Calculated Poisson's ratio and density of crystals that contain phosphorus

The table holds calculated Poisson's ratio and density for 12 crystals that contain phosphorus. The method was PBEsol, and the program was VASP 6.6.1.

<table>
<tr><th>crystal</th><th>structure</th><th>Poisson's ratio</th><th>density (g/cm³)</th></tr>
<tr><td>AgPO3</td><td>R-3</td><td>0.339</td><td>5.9</td></tr>
<tr><td>In4SbAsP2</td><td>P-42m</td><td>0.300</td><td>5.3</td></tr>
<tr><td>GaIn3P4</td><td>P-4m2</td><td>0.283</td><td>4.7</td></tr>
<tr><td>InBPN</td><td>R3m</td><td>0.264</td><td>5.2</td></tr>
<tr><td>Mg3AsP</td><td>P3m1</td><td>0.307</td><td>3.0</td></tr>
<tr><td>Al2InBiP2</td><td>Cm</td><td>0.282</td><td>4.8</td></tr>
<tr><td>Nb2AsP</td><td>Imm2</td><td>0.262</td><td>7.4</td></tr>
<tr><td>In6As5P</td><td>P3m1</td><td>0.301</td><td>5.5</td></tr>
<tr><td>GaInAsP</td><td>Pm</td><td>0.274</td><td>5.0</td></tr>
<tr><td>In4AsPN2</td><td>P-42m</td><td>0.340</td><td>6.0</td></tr>
<tr><td>Al2AsP</td><td>P2_1/m</td><td>0.272</td><td>3.0</td></tr>
<tr><td>In4SbP3</td><td>I-42m</td><td>0.292</td><td>5.1</td></tr>
</table>

Of all the crystals, In4AsPN2 has the highest Poisson's ratio. It is 0.340. At the other end stands Nb2AsP, with 0.262. Compare the density with the Poisson's ratio. No clear pattern appears.